### Crystals of space group Immm: band gap, volume per atom and density

This entry collects 15 crystals of space group Immm. For each one, the band gap, volume per atom and density were calculated with r2SCAN+D3(BJ)-ATM, and the runs were done in the unnamed code.

```
crystal        band gap (eV)  volume per atom (Å³)  density (g/cm³)
Zr4NbO10                 0.0                  10.8             6.34
Ru3WO8                   0.0                  10.7             7.96
HfTi3O8                  2.4                  10.9             5.72
Ti3WO8                   0.0                  10.6             5.93
Mg3Cd2O5                 2.0                  10.8             5.82
WSi3O8                   0.2                   8.7             6.33
ZrHf2Si4SnO16            2.8                  10.1             6.43
PtRh2                    0.0                  14.2            15.68
Zr4GeO10                 1.8                  10.6             6.26
Si3SnO8                  4.6                   8.8             5.20
Hf3WO8                   0.0                  12.2             9.60
Ir3WO8                   0.0                  10.8            11.37
Au2Pt                    0.0                  16.6            19.67
Zr4TiO10                 2.3                  10.6             5.99
PtRu2                    0.0                  14.0            15.68
```

As a rough rule in this set, the larger the band gap, the lower the density, with some pairs breaking the pattern. Compare ZrHf2Si4SnO16 with Ti3WO8. The band gap is 2.8 eV for ZrHf2Si4SnO16 and 0.0 eV for Ti3WO8, so ZrHf2Si4SnO16 has the larger band gap. Even so, its density is higher: 6.43 g/cm³ against 5.93 g/cm³. A mean density of 6.91 g/cm³ is found for the 12 crystals that contain oxygen, against 17.01 g/cm³ for the remaining ones.